### Electron affinity, band gap and ionisation energy for a set of sheets that contain indium

The table below lists the electron affinity, band gap and ionisation energy of 6 sheets that contain indium, all calculated with r2SCAN in VASP 6.6.1. Before these calculations, all structures were relaxed with a different method, PBE+D3(BJ).

```
crystal,form,electron affinity (eV),band gap (eV),ionisation energy (eV)
MgIn2Se4,single layer,4.328,1.3,5.600
InS,"parallel, S over S",4.462,2.0,6.471
InAgI4,single layer,4.803,1.0,5.809
In2Te5,2 layers,4.054,1.1,5.173
InTe,"parallel, Te over Te",3.884,1.5,5.430
InSe,"turned 180°, Se over Se",4.409,1.6,6.023
```

On the whole, the ionisation energy rises along with the electron affinity: where the electron affinity is larger, the ionisation energy is usually higher too. Not every pair follows the trend. Compare InAgI4 and InS: the electron affinity is 4.803 eV for InAgI4 and 4.462 eV for InS, while the ionisation energy is 5.809 eV and 6.471 eV, so here the ionisation energy is lower for the crystal whose electron affinity is larger. As for the electron affinity, the two ends of the range are marked by InAgI4 with 4.803 eV and by InTe with 3.884 eV.